Each row of the table is one of 9 films that contain germanium. The columns give the ionisation energy, mean nearest-neighbour distance and electron affinity. All entries were obtained with PBEsol in GPAW 26.7.0.

\begin{tabular}{lrrrrr}
\hline
crystal & crystal structure & film & ionisation energy (eV) & mean nearest-neighbour distance (Å) & electron affinity (eV) \\
\hline
Al2Ge2O7(001) & C2/c & 13.7 Å & 7.93 & 1.7614 & 4.68 \\
GeSnO4(001) & P-42\_1m & 6.1 Å & 7.88 & 1.8279 & 6.53 \\
GeSnTeS(11-20) & R3m & 4.2 Å & 4.85 & 2.5587 & 3.85 \\
GeS(11-20) & R3m & 15.0 Å & 4.79 & 2.4574 & 4.12 \\
Ge2TeS(010) & Cm & 17.9 Å & 4.68 & 2.5417 & 4.12 \\
Ge3C2(110) & Imm2 & 11.4 Å & 4.56 & 2.0335 & 4.43 \\
Ge3SnTe4(010) & Cm & 4.2 Å & 4.40 & 2.7861 & 4.02 \\
GeTe(001) & rock salt & 4.3 Å & 4.36 & 2.7555 & 4.01 \\
Ca2GeSn(010) & Amm2 & 4.6 Å & 2.90 & 2.8782 & 2.82 \\
\hline
\end{tabular}

- Where the electron affinity is larger, the mean nearest-neighbour distance is mostly smaller.
- An exception appears with Ge3SnTe4(010) and GeSnTeS(11-20). With 4.02 eV, Ge3SnTe4(010) has the larger electron affinity, while GeSnTeS(11-20) has 3.85 eV. The mean nearest-neighbour distance of Ge3SnTe4(010), 2.7861 Å, is larger than the 2.5587 Å of GeSnTeS(11-20).
- No crystal in the table exceeds the electron affinity of GeSnO4(001), which is 6.53 eV. None falls below that of Ca2GeSn(010), which is 2.82 eV.